The table below lists the density of states near the Fermi level, mean nearest-neighbour distance and surface energy of 11 films with (11-20) faces, all calculated with WC in SIESTA.

```
crystal          crystal structure    film  DOS within 0.2 eV of the Fermi level (states/eV per atom)  mean nearest-neighbour distance (Å)  surface energy (J/m²)
Si7C(11-20)                   P3m1   5.4 Å                                                        0.2                               2.1793                  1.002
CuBi(11-20)              NiAs type   4.4 Å                                                        0.3                               2.5873                  0.731
Si3C(11-20)                    R3m   8.2 Å                                                        0.3                               2.0122                  1.091
Bi(11-20)                     R-3m  13.7 Å                                                        0.3                               3.0519                  0.517
LuScBiSb(11-20)                R3m   8.6 Å                                                        0.3                               2.9074                  1.130
ZnSnTeC(11-20)                 R3m   5.7 Å                                                        0.4                               2.1115                  0.458
MnBi(11-20)              NiAs type   6.3 Å                                                        0.5                               2.8126                  1.034
Si2GeC(11-20)                 P3m1   5.1 Å                                                        0.5                               2.0076                  0.793
Al2NiAg(11-20)                R-3m   4.2 Å                                                        0.7                               2.5177                  1.648
MgGeSb2(11-20)                P3m1   6.6 Å                                                        0.8                               2.6815                  0.340
NiRu(11-20)                   R-3m   5.2 Å                                                        2.1                               2.4496                  3.155
```

The surface energy does not follow the density of states near the Fermi level in any evident way here. Among the crystals in the table, NiRu(11-20) has the highest density of states near the Fermi level, at 2.1 states/eV per atom, and Si7C(11-20) the lowest, at 0.2 states/eV per atom.